Films with (100) faces: work function and density of states near the Fermi level

The table below holds calculated values of work function and density of states near the Fermi level for 13 films with (100) faces. All of them come from r2SCAN+rVV10 runs in VASP. The structures come from a prior relaxation with PBE.

| crystal | crystal structure | film | work function (eV) | DOS within 0.2 eV of the Fermi level (states/eV per atom) |
|---|---|---|---|---|
| Zr2Au(100) | I4/mmm | 5.0 Å | 3.7 | 1.350 |
| Fe2As(100) | P4/nmm | 3.7 Å | 4.7 | 0.725 |
| ScTaRu2Si2(100) | Pmn2_1 | 8.0 Å | 4.5 | 0.673 |
| Ti2SiC(100) | Pmn2_1 | 4.5 Å | 4.0 | 0.666 |
| CoNiSiGe(100) | P2_1 | 4.6 Å | 4.7 | 0.643 |
| NbMoAs4(100) | C2/m | 8.4 Å | 4.9 | 0.640 |
| Ni2PI(100) | Pmn2_1 | 7.0 Å | 4.5 | 0.631 |
| ZrAl3(100) | – | 8 Å, Al at the surface | 4.3 | 0.620 |
| HfAl3(100) | I4/mmm | 6.0 Å | 4.5 | 0.589 |
| LaPd2Sb2(100) | P4/nmm | 4.7 Å | 4.4 | 0.528 |
| WMoN2(100) | Imm2 | 8.6 Å | 4.5 | 0.513 |
| WSiGe(100) | Cmcm | 9.3 Å | 4.5 | 0.467 |
| YPd2Sb2(100) | P4/nmm | 8.9 Å | 4.2 | 0.342 |

Across these crystals, the density of states near the Fermi level does not follow the work function in any clear way. Zr2Au(100) shows the smallest work function, 3.7 eV, and NbMoAs4(100) the largest, 4.9 eV.